**Table of minimum optical phonon frequency and Poisson's ratio for crystals that contain titanium**

This entry collects minimum optical phonon frequency and Poisson's ratio for 11 crystals that contain titanium. None of the values is measured: I calculated all of them in MACE 0.3.16 with MACE-MPA-0.

| crystal | min. optical phonon at Γ (cm⁻¹) | Poisson's ratio |
|---|---|---|
| Ti2N2O (I4/mmm) | 198.2 | 0.3808 |
| TiFeCoNi (Pmm2) | 140.6 | 0.3582 |
| Ti3Al2Mo (P-3m1) | 131.3 | 0.3090 |
| Hf4TiC5 (Immm) | 120.0 | 0.2069 |
| Ti3NbN4 (Pmmm) | 119.7 | 0.2707 |
| TiAlCoCu (Pmmm) | 115.0 | 0.3313 |
| CaTi2SnO6 (Amm2) | 101.1 | 0.2590 |
| Ti3Au (Cu3Au type) | 98.8 | 0.4311 |
| Ti2N2O (Cmc2_1) | 80.0 | 0.3365 |
| Zr3Ti3MoN7 (Cm) | 72.6 | 0.3117 |
| TiMo3N4 (P2/m) | 51.0 | 0.3022 |

Of the crystals listed, Ti3Au has the highest Poisson's ratio, 0.4311, and Hf4TiC5 the lowest, 0.2069. In this table the minimum optical phonon frequency and the Poisson's ratio show no clear relation.